The table covers 10 films that contain silicon. For each one it lists the density of states near the Fermi level, mean nearest-neighbour distance, surface energy and work function, as calculated in VASP with r2SCAN.

```
crystal        crystal structure    film  DOS within 0.2 eV of the Fermi level (states/eV per atom)  mean nearest-neighbour distance (Å)  surface energy (J/m²)  work function (eV)
Ni2Si(111)          antifluorite  15.2 Å                                                      0.594                                 2.26                  1.535                4.50
FeSi2(110)              fluorite   5.7 Å                                                      0.657                                 2.27                  1.668                4.84
NiSi(100)                   Pmmn   7.4 Å                                                      0.456                                 2.29                  1.660                4.96
CoNi2Si6(100)             I4/mmm   7.6 Å                                                      0.238                                 2.30                  1.555                4.98
PtIrSiGe(100)             Pmn2_1   3.6 Å                                                      0.440                                 2.37                  1.230                4.80
HfTiSi2(010)              P2_1/m   7.4 Å                                                      0.515                                 2.49                  1.954                3.75
ZrTiSi4(001)                C2/m  21.7 Å                                                      0.223                                 2.50                  1.523                4.28
HfVSi(100)                P4/nmm   3.6 Å                                                      1.099                                 2.52                  2.709                3.95
SrSi2(110)              I4_1/amd  10.9 Å                                                      0.376                                 2.60                  0.733                3.34
SrAlSi(11-20)              P-6m2   8.5 Å                                                      0.432                                 2.73                  0.992                3.74
```

The highest density of states near the Fermi level in the table belongs to HfVSi(100), at 1.099 states/eV per atom, and the lowest to ZrTiSi4(001), at 0.223 states/eV per atom. As a rule, the crystals with a higher density of states near the Fermi level also have a higher surface energy, though the rule is not strict. PtIrSiGe(100) and CoNi2Si6(100) run against this: PtIrSiGe(100) has the higher density of states near the Fermi level (0.440 states/eV per atom against 0.238 states/eV per atom), yet its surface energy is lower (1.230 J/m² against 1.555 J/m²). Look also at Ni2Si(111) and NiSi(100). The density of states near the Fermi level is higher for Ni2Si(111), with 0.594 states/eV per atom against 0.456 states/eV per atom for NiSi(100). The surface energy of Ni2Si(111), however, is lower: 1.535 J/m² for Ni2Si(111) against 1.660 J/m² for NiSi(100).